Crystals that contain indium compared by Poisson's ratio, shear modulus, band gap and transverse speed of sound

Here we collect calculated values of the Poisson's ratio, shear modulus, band gap and transverse speed of sound for 8 crystals that contain indium. Every value comes from PBEsol calculations run in GPAW 26.7.0.

```
crystal     structure  Poisson's ratio  shear modulus (GPa)  band gap (eV)  transverse speed of sound (km/s)
In4SbAs3        P-43m            0.302                 24.2          0.000                               2.1
InBiTe2          R-3m            0.253                 22.9          0.000                               1.7
LuInCuAu        F-43m            0.372                 30.8          0.000                               1.6
VInC2             R3m            0.357                 46.9          0.613                               2.8
Al4GaInAs6       C222            0.273                 37.2          1.141                               2.9
Al3InAs4        P-43m            0.278                 35.5          1.306                               2.9
ZnIn2S4         P-42m            0.275                 22.9          1.452                               2.3
ScInN2           R-3m            0.262                111.9          1.829                               4.1
```

As a general trend, a crystal with a larger band gap tends to have a higher transverse speed of sound too. Compare ZnIn2S4 with Al4GaInAs6. The band gap is 1.452 eV for ZnIn2S4 and 1.141 eV for Al4GaInAs6, so ZnIn2S4 has the larger band gap, but its transverse speed of sound is lower: 2.3 km/s against 2.9 km/s.